Computed distance to the site's neighbours, change in volume per atom and substitution energy for a set of tantalum-doped crystals

For each of the 11 tantalum-doped crystals below, the distance to the site's neighbours, change in volume per atom and substitution energy were calculated with PET-MAD-S 1.6, using UPET.

```
crystal   crystal structure                                                                defect  mean distance to neighbours (Å)  change in volume (%)  substitution energy (eV)
ZrHfC                Pmn2_1                                            Ta-doped, cell of 24 atoms                           2.1971                 -1.43                       0.1
ZrHf5                 P-6m2                                            Ta-doped, cell of 24 atoms                           3.1506                 -1.00                       0.5
HfNbC2               P4/mmm                                            Ta-doped, cell of 32 atoms                           2.2319                 -0.71                       0.6
ZrHfNbN3               Imm2                                            Ta-doped, cell of 30 atoms                           2.2498                 -0.61                       1.6
ScNbIr6B              F-43m                                            Ta-doped, cell of 36 atoms                           2.8303                 -0.04                      -0.3
TiAg                 P4/nmm                                            Ta-doped, cell of 32 atoms                           2.8897                  0.15                       0.4
Ti3VSi4                Pmmm                                            Ta-doped, cell of 32 atoms                           2.7584                  0.48                       0.8
WMoO6                  P4mm                                            Ta-doped, cell of 32 atoms                           1.9245                  0.54                      -1.9
Zr3VC4                Pm-3m                                            Ta-doped, cell of 32 atoms                           2.3291                  0.73                      -1.5
ReO3                 P6_322  Ta-doped, +1.5% biaxial strain in the (0001) plane, cell of 24 atoms                           1.9683                  0.96                      -4.1
ReMoO6                 P4mm                                            Ta-doped, cell of 32 atoms                           1.9741                  1.91                      -2.8
```

The highest substitution energy here belongs to Ta-doped ZrHfNbN3 (1.6 eV), and the lowest to Ta-doped ReO3 (-4.1 eV). Crystals with a higher substitution energy generally have a smaller change in volume per atom, though not without exception. Ta-doped Ti3VSi4 does not follow this pattern: its substitution energy is higher than that of Ta-doped ZrHfC (0.8 eV against 0.1 eV), yet its change in volume per atom is larger (0.48 % against -1.43 %). Likewise, Ta-doped ZrHfNbN3 has a higher substitution energy than Ta-doped ZrHf5 (1.6 eV and 0.5 eV respectively), although its change in volume per atom, -0.61 %, is larger than the -1.00 % found for Ta-doped ZrHf5. The 3 crystals that contain oxygen have a mean substitution energy of -2.9 eV. For the remainder the mean is 0.3 eV. Only neutral defects are considered, and the pure elements serve as the source and sink of atoms for their energies.